For 13 crystals that contain manganese, the maximum atomic spin moment, effective hole mass and mean nearest-neighbour distance were calculated with PBEsol in GPAW and are given in the table.

<table>
<tr><th>crystal</th><th>structure</th><th>max. spin moment of an atom (μB)</th><th>hole mass (mₑ)</th><th>mean nearest-neighbour distance (Å)</th></tr>
<tr><td>RbKMnF4</td><td>I4mm</td><td>4.44</td><td>1.151</td><td>2.264</td></tr>
<tr><td>KMnTlF4</td><td>I4mm</td><td>4.43</td><td>1.156</td><td>2.246</td></tr>
<tr><td>CsKMnF4</td><td>I4mm</td><td>4.44</td><td>1.199</td><td>2.304</td></tr>
<tr><td>Ti2MnSnO6</td><td>R3</td><td>4.23</td><td>2.276</td><td>1.962</td></tr>
<tr><td>SrMnTeO6</td><td>P312</td><td>2.66</td><td>3.582</td><td>1.976</td></tr>
<tr><td>CaMnF6</td><td>Fm-3m</td><td>2.67</td><td>5.741</td><td>1.865</td></tr>
<tr><td>MnS</td><td>R-3m</td><td>3.93</td><td>0.215</td><td>2.519</td></tr>
<tr><td>Li2MnSnS4</td><td>Pc</td><td>4.05</td><td>0.845</td><td>2.386</td></tr>
<tr><td>K2MnCdCu2S4</td><td>P-4m2</td><td>3.96</td><td>0.776</td><td>2.629</td></tr>
<tr><td>MnTl4SnF12</td><td>R-3m</td><td>2.67</td><td>2.474</td><td>2.141</td></tr>
<tr><td>Mn3ZnF8</td><td>P-42m</td><td>4.47</td><td>3.475</td><td>2.056</td></tr>
<tr><td>MnCd2S3</td><td>Imm2</td><td>4.11</td><td>0.217</td><td>2.424</td></tr>
<tr><td>MnWO4</td><td>P2/c</td><td>4.20</td><td>0.860</td><td>1.889</td></tr>
</table>

Of all entries, CaMnF6 has the largest effective hole mass (5.741 mₑ) and MnS the smallest effective hole mass (0.215 mₑ). The mean nearest-neighbour distance tends to fall as the effective hole mass rises across the table. The tendency does not hold for MnTl4SnF12 and MnWO4. Although MnTl4SnF12 has a larger effective hole mass, 2.474 mₑ against 0.860 mₑ, its mean nearest-neighbour distance of 2.141 Å is larger than the 1.889 Å of MnWO4. The tendency likewise fails for Mn3ZnF8 and Ti2MnSnO6. With 3.475 mₑ, Mn3ZnF8 exceeds Ti2MnSnO6 (2.276 mₑ) in effective hole mass, yet the mean nearest-neighbour distance of Mn3ZnF8 (2.056 Å) is larger than that of Ti2MnSnO6 (1.962 Å).